# Sheets that contain selenium: minimum direct gap, mean nearest-neighbour distance and density of states near the Fermi level

Calculations with PBE+D3(BJ) in VASP 6.6.1 gave the minimum direct gap, mean nearest-neighbour distance and density of states near the Fermi level of 7 sheets that contain selenium. The table shows the results.

```json
[
  {"crystal": "TiSe2", "form": "parallel, Se over Ti", "minimum direct gap (eV)": 0.6, "mean nearest-neighbour distance (Å)": 2.55, "DOS within 0.2 eV of the Fermi level (states/eV per atom)": 0.290},
  {"crystal": "GaTlTeSe", "form": "single layer", "minimum direct gap (eV)": 1.3, "mean nearest-neighbour distance (Å)": 2.66, "DOS within 0.2 eV of the Fermi level (states/eV per atom)": 0.089},
  {"crystal": "GaSbTeSe2", "form": "2 layers", "minimum direct gap (eV)": 0.5, "mean nearest-neighbour distance (Å)": 2.76, "DOS within 0.2 eV of the Fermi level (states/eV per atom)": 0.162},
  {"crystal": "ZrTeSe", "form": "3 layers", "minimum direct gap (eV)": 0.5, "mean nearest-neighbour distance (Å)": 2.75, "DOS within 0.2 eV of the Fermi level (states/eV per atom)": 0.251},
  {"crystal": "ReSeS", "form": "single layer", "minimum direct gap (eV)": 1.4, "mean nearest-neighbour distance (Å)": 2.45, "DOS within 0.2 eV of the Fermi level (states/eV per atom)": 0.566},
  {"crystal": "ZrSnSe3S", "form": "single layer", "minimum direct gap (eV)": 1.0, "mean nearest-neighbour distance (Å)": 2.62, "DOS within 0.2 eV of the Fermi level (states/eV per atom)": 0.180},
  {"crystal": "TiSeS", "form": "single layer", "minimum direct gap (eV)": 0.8, "mean nearest-neighbour distance (Å)": 2.47, "DOS within 0.2 eV of the Fermi level (states/eV per atom)": 0.262}
]
```

Of all crystals here, ReSeS has the highest density of states near the Fermi level, with 0.566 states/eV per atom. At the other end is GaTlTeSe, with 0.089 states/eV per atom. Crystals with a larger mean nearest-neighbour distance mostly have a lower density of states near the Fermi level. TiSe2 and TiSeS break the pattern. The mean nearest-neighbour distance is 2.55 Å for TiSe2 and 2.47 Å for TiSeS. The density of states near the Fermi level is 0.290 states/eV per atom for TiSe2 and 0.262 states/eV per atom for TiSeS, so that of TiSe2 is higher. Among these crystals, 3 contain tellurium. Their mean density of states near the Fermi level is 0.167 states/eV per atom. For the rest it is 0.325 states/eV per atom.